The following table gives calculated values for 13 point defects in crystals that contain sodium. The maximum shift of a host atom and defect formation energy were computed with MACE-MPA-0+D3(BJ), and all runs were performed with MACE.

| crystal | crystal structure | defect | max. shift of a host atom (Å) | defect formation energy (eV) |
|---|---|---|---|---|
| K2NaNb3O9 | P3m1 | O vacancy (site 3 of 3), cell of 29 atoms | 0.287 | 4.624 |
| Na5ReO6 | C2/m | O vacancy (site 1 of 2), cell of 35 atoms | 0.288 | 3.884 |
| NaBH8O7 | P-1 | O vacancy (site 5 of 7), cell of 33 atoms | 1.182 | 3.953 |
| Na3BN2 | P2_1/c | N interstitial, cell of 25 atoms | 0.371 | 2.007 |
| KNa5S6 | Amm2 | Na-on-S antisite (site 1 of 2), cell of 36 atoms | 1.503 | 0.109 |
| Na2Zn3Te4 | P-43m | Na vacancy (site 1 of 2), cell of 35 atoms | 0.275 | 1.100 |
| KNaBr2F8 | I422 | Br interstitial, cell of 25 atoms | 1.312 | 0.674 |
| NaLaBiI | P4/mmm | I-on-Bi antisite, cell of 32 atoms | 0.116 | −1.412 |
| Na2TaNbO6 | R3 | O vacancy (site 2 of 2), cell of 39 atoms | 0.455 | 5.333 |
| Na2O | antifluorite | Cu interstitial, cell of 49 atoms | 1.163 | 2.631 |
| BaNa4S2Br2 | P4/mmm | H interstitial, cell of 37 atoms | 0.160 | 0.950 |
| Cs2NaAlCl6 | Fm-3m | Cl vacancy, cell of 29 atoms | 0.186 | 3.241 |
| Na3BrCl2 | I4/mmm | Cl vacancy, cell of 29 atoms | 0.176 | 3.991 |

The data do not show any evident connection between the maximum shift of a host atom and the defect formation energy. A distinction can be drawn between the 3 crystals that contain potassium, with a mean maximum shift of a host atom of 1.034 Å, and the rest, with 0.437 Å.